Properties of crystals of space group P4/mmm that contain boron: density and volume per atom

Listed here are 10 crystals of space group P4/mmm that contain boron with their density and volume per atom. The values were calculated with PBE, using the unnamed plane-wave code. The column of mean atomic mass is fixed by the formula of each crystal and is not a computed result.

| crystal | density (g/cm³) | volume per atom (Å³) | mean atomic mass (u) |
|---|---|---|---|
| InFe2B | 6.8 | 14.6 | 59 |
| PdRu2B4 | 5.2 | 15.9 | 50 |
| HfB10 | 4.5 | 9.6 | 26 |
| CuSi3B | 4.1 | 13.0 | 32 |
| AlB2As3 | 3.9 | 19.3 | 46 |
| B2SbI3 | 3.9 | 37.2 | 87 |
| ScB4 | 3.1 | 9.6 | 18 |
| AlB2P3 | 2.5 | 15.8 | 24 |
| AlB2Sb3 | 2.4 | 47.0 | 69 |
| SiB5 | 2.3 | 9.7 | 14 |

Crystals with a larger volume per atom tend to have a higher mean atomic mass as well, although the relation is not strict. Compared with InFe2B, AlB2As3 has the larger volume per atom (19.3 Å³ against 14.6 Å³) and yet the lower mean atomic mass (46 u against 59 u). Descending a group in one element gives the series AlB2P3 15.8 Å³, AlB2As3 19.3 Å³, AlB2Sb3 47.0 Å³, and the volume per atom rises at every step. Averaged over the 3 crystals that contain aluminium, the volume per atom is 27.4 Å³. The remaining crystals average 15.7 Å³.